The 8 crystals that contain carbon in the following table were each treated with PBE in VASP, and the table shows the calculated net spin moment per atom outside the frozen 4f shells and formation energy.

```
crystal       structure  net moment per atom, without frozen 4f (μB)  formation energy (eV/atom)
Dy3V4Ni9C2       P6/mmm                                        0.000                      -0.133
SmCo4C4        P4_2/nmc                                        0.000                       0.180
Nd2Co3B2C4         Cmmm                                        0.116                      -0.077
Sm2Co5B2C2         Pbam                                        0.000                       0.006
NdFe4C4          P4_2/n                                        0.289                       0.060
Er2Mn11Co6C3       R-3m                                        0.594                      -0.038
TbDyMn8C2        P6/mmm                                        0.000                      -0.048
Tm3Fe13C2        P6/mmm                                        1.337                      -0.110
```

No clear trend links the net spin moment per atom outside the frozen 4f shells to the formation energy in these results. SmCo4C4 has the highest formation energy in the table, at 0.180 eV/atom, whereas the lowest formation energy belongs to Dy3V4Ni9C2, at -0.133 eV/atom.